**Calculated change in volume per atom and distance to the site's neighbours for point defects in crystals that contain oxygen**

What follows is a table of change in volume per atom and distance to the site's neighbours for 18 point defects in crystals that contain oxygen, all of it calculated with PBEsol in Quantum ESPRESSO 7.5.

<table>
<tr><th>crystal</th><th>crystal structure</th><th>defect</th><th>change in volume (%)</th><th>mean distance to neighbours (Å)</th></tr>
<tr><td>WSn3O8</td><td>Pmmm</td><td>16.7% Ga</td><td>-3.64</td><td>2.02</td></tr>
<tr><td>ZnCdO2</td><td>R3m</td><td>Al-doped, cell of 28 atoms</td><td>-2.80</td><td>1.79</td></tr>
<tr><td>Ta2O5</td><td>C2/m</td><td>F-doped, cell of 28 atoms</td><td>-1.90</td><td>2.05</td></tr>
<tr><td>SrTiO3</td><td>cubic perovskite</td><td>Ni-doped, cell of 35 atoms</td><td>-1.88</td><td>1.88</td></tr>
<tr><td>Rb2Zr3OF12</td><td>R-3m</td><td>K-doped, cell of 36 atoms</td><td>-1.26</td><td>2.79</td></tr>
<tr><td>Sr2HfTiO6</td><td>I4/m</td><td>Ta-doped, cell of 40 atoms</td><td>-0.41</td><td>1.99</td></tr>
<tr><td>MnFeC2O6</td><td>R-3</td><td>B-doped, cell of 40 atoms</td><td>-0.17</td><td>1.38</td></tr>
<tr><td>MgZn5O6</td><td>C222</td><td>Al-doped, cell of 24 atoms</td><td>-0.02</td><td>1.81</td></tr>
<tr><td>HfTi2GeO8</td><td>P3</td><td>4.17% N</td><td>0.70</td><td>1.95</td></tr>
<tr><td>TiSi3O8</td><td>P2/m</td><td>6.25% N</td><td>0.85</td><td>1.82</td></tr>
<tr><td>Ba2MnMoO6</td><td>Fm-3m</td><td>4.17% N</td><td>0.96</td><td>1.87</td></tr>
<tr><td>Sc2Ti2O7</td><td>C2/m</td><td>16.7% Pb</td><td>2.45</td><td>2.33</td></tr>
<tr><td>CO2</td><td>P4_12_12</td><td>12.5% B</td><td>2.55</td><td>1.46</td></tr>
<tr><td>Mg2SiO4</td><td>spinel</td><td>25% Ga</td><td>3.01</td><td>1.86</td></tr>
<tr><td>MgZnO2</td><td>R-3m</td><td>F-doped, cell of 28 atoms</td><td>3.02</td><td>2.26</td></tr>
<tr><td>LiVO2</td><td>P4/mmm</td><td>Pd-doped, cell of 32 atoms</td><td>3.90</td><td>2.15</td></tr>
<tr><td>LaSc3B4O12</td><td>R32</td><td>25% Ge</td><td>4.39</td><td>1.77</td></tr>
<tr><td>Sc3PO7</td><td>R3m</td><td>14.3% F</td><td>5.05</td><td>1.71</td></tr>
</table>

The distance to the site's neighbours tells me little about the change in volume per atom here. The two do not seem to be related in any clear way. Sc3PO7 with 14.3% F has the largest change in volume per atom here (5.05 %), while WSn3O8 with 16.7% Ga sits at the other end with -3.64 %. The 3 crystals that contain scandium have a mean change in volume per atom of 3.96 %, the others one of 0.19 %. Ni-doped SrTiO3 and Mg2SiO4 with 25% Ga have almost the same distance to the site's neighbours, 1.88 Å and 1.86 Å, but clearly different changes in volume per atom: -1.88 % and 3.01 %.